Below are 6 sheets that contain sulfur with their minimum direct gap, electron affinity and ionisation energy, each calculated with LDA using ABINIT.

| crystal | form | minimum direct gap (eV) | electron affinity (eV) | ionisation energy (eV) |
|---|---|---|---|---|
| GaS | single layer | 2.9 | 4.0 | 6.4 |
| WS2 | single layer | 2.0 | 3.9 | 5.9 |
| MoS2 | turned 180°, S over S | 1.9 | 4.4 | 6.0 |
| HfS2 | 2 layers | 1.8 | 5.5 | 6.4 |
| SnS2 | single layer | 1.7 | 5.4 | 6.9 |
| SnS | single layer | 1.3 | 3.8 | 4.8 |

The highest ionisation energy belongs to SnS2, the lowest to SnS. Where the ionisation energy is higher, the electron affinity is mostly larger as well. Compare GaS and MoS2: the ionisation energy is 6.4 eV against 6.0 eV, the electron affinity 4.0 eV against 4.4 eV, so GaS combines a higher ionisation energy with an electron affinity that is smaller.